Computed work function and density of states near the Fermi level for films with (010) faces

Here are the calculated work function and density of states near the Fermi level of 10 films with (010) faces. Method: WC, run in SIESTA 5.4.2. The relaxed structures come from PBEsol.

| crystal | crystal structure | film | work function (eV) | DOS within 0.2 eV of the Fermi level (states/eV per atom) |
|---|---|---|---|---|
| AlSb(010) | Cm | 9.6 Å | 4.2 | 0.23 |
| AgAu2(010) | Immm | 10.2 Å | 4.8 | 0.26 |
| Ta3CN2(010) | Amm2 | 18.3 Å | 4.3 | 0.35 |
| Ti2TaMo3(010) | Cmmm | 6.9 Å | 4.4 | 1.15 |
| NiPdSi2(010) | Pmn2_1 | 5.4 Å | 4.9 | 0.73 |
| Al3Ni(010) | C2/m | 6.9 Å | 4.0 | 0.47 |
| Hf2Ta3C5(010) | Immm | 9.0 Å | 3.4 | 0.21 |
| TiAl5AgW2(010) | Fmm2 | 13.5 Å | 4.3 | 0.70 |
| Hf2TiC3(010) | Immm | 6.8 Å | 4.0 | 0.17 |
| AgAuPt2(010) | C2/m | 5.6 Å | 4.9 | 0.83 |

Of the crystals, 3 contain carbon. Their mean work function is 3.9 eV, against 4.5 eV for the others. A higher density of states near the Fermi level tends to go with a larger work function. Not all crystals follow this. TiAl5AgW2(010) has a higher density of states near the Fermi level than AgAu2(010), 0.70 states/eV per atom against 0.26 states/eV per atom. Its work function, 4.3 eV, is still smaller than the 4.8 eV of AgAu2(010).